### Calculated volume per atom, shortest interatomic distance, c/a ratio and density for elemental crystals

Each row is one of 11 elemental crystals, with its calculated volume per atom, shortest interatomic distance, c/a ratio and density. The method was PBE, and the program was the unnamed code.

\begin{tabular}{lrrrr}
\hline
crystal & volume per atom (Å³) & shortest distance (Å) & c/a & density (g/cm³) \\
\hline
La (P6\_3/mmc) & 37.27 & 3.729 & 3.204 & 6.2 \\
Te (P3\_121) & 35.14 & 2.889 & 1.317 & 6.0 \\
Ho (hcp) & 34.63 & 3.642 & 1.611 & 7.9 \\
Gd (hcp) & 33.84 & 3.606 & 1.599 & 7.8 \\
Y (hcp) & 32.94 & 3.547 & 1.553 & 4.5 \\
Lu (hcp) & 29.18 & 3.407 & 1.557 & 10.0 \\
Sn (I4\_1/amd) & 28.44 & 3.080 & 0.540 & 6.9 \\
Hf (hcp) & 22.55 & 3.139 & 1.582 & 13.2 \\
Ti (hcp) & 17.42 & 2.880 & 1.582 & 4.6 \\
Os (hcp) & 14.28 & 2.692 & 1.577 & 22.1 \\
C (P4\_32\_12) & 5.64 & 1.572 & 1.231 & 3.5 \\
\hline
\end{tabular}

Shortest interatomic distance and c/a ratio go together, as a rule. A larger shortest interatomic distance mostly comes with a larger c/a ratio. Exceptions exist. Take Y: its shortest interatomic distance, 3.547 Å, is larger than that of Ti, 2.880 Å. Yet its c/a ratio, 1.553, is smaller than that of Ti, 1.582. At the top for c/a ratio stands La, with 3.204. At the bottom stands Sn, with 0.540.